For 7 crystals that contain tungsten, the table gives the mean nearest-neighbour distance and density. These are calculated values, obtained with PBEsol in VASP 6.6.1.

```
crystal	mean nearest-neighbour distance (Å)	density (g/cm³)
K2TiWO6 (P4/mmm)	2.079	5.59
Ni4WMo3O16 (C2)	1.872	6.48
Ga3WMo2O12 (C2/m)	1.913	6.77
HfTiW2O8 (P2/m)	1.986	8.84
ZrTa4WC6 (P3m1)	2.215	13.36
Hf2W2CN3 (P-6m2)	2.220	14.86
ReW4 (R-3m)	2.713	19.75
```

On the whole, a higher density goes with a larger mean nearest-neighbour distance, but not in every case. Compare Ga3WMo2O12 and K2TiWO6. The density is higher for Ga3WMo2O12 (6.77 g/cm³ against 5.59 g/cm³), but the mean nearest-neighbour distance of Ga3WMo2O12 is smaller (1.913 Å against 2.079 Å), contrary to the trend. In this table, ReW4 has the largest mean nearest-neighbour distance, at 2.713 Å, and Ni4WMo3O16 the smallest, at 1.872 Å.